**Volume per atom and density of crystals that contain palladium**

Listed are 7 crystals that contain palladium with their volume per atom and density, as calculated with revTPSS in VASP. Unlike the other quantities, the mean atomic mass is taken from the formula rather than calculated.

```
crystal           volume per atom (Å³)  density (g/cm³)  mean atomic mass (u)
PdS (P4_2/mmc)                    18.7            6.134                 69.24
NiPd (P4/mmm)                     12.6           10.846                 82.56
Pd2TeSe2S (P2_1)                  23.7            6.201                 88.41
PdTeSe (Pca2_1)                   21.6            8.009                104.33
LaPd5 (P6/mmm)                    18.0           10.292                111.83
PdIrGe (Pm)                       14.8           13.899                123.76
Pd3Pt2IrGe3 (Pm)                  15.0           13.810                124.39
```

Crystals with a higher density generally have a smaller volume per atom. The tendency does not hold for Pd2TeSe2S and PdS: the density of Pd2TeSe2S is higher (6.201 g/cm³ against 6.134 g/cm³), while its volume per atom is larger (23.7 Å³ against 18.7 Å³).

The volume per atom ranges from 12.6 Å³ for NiPd to 23.7 Å³ for Pd2TeSe2S. The density of PdS (6.134 g/cm³) is close to that of Pd2TeSe2S (6.201 g/cm³), while the volume per atom is 18.7 Å³ and 23.7 Å³ respectively.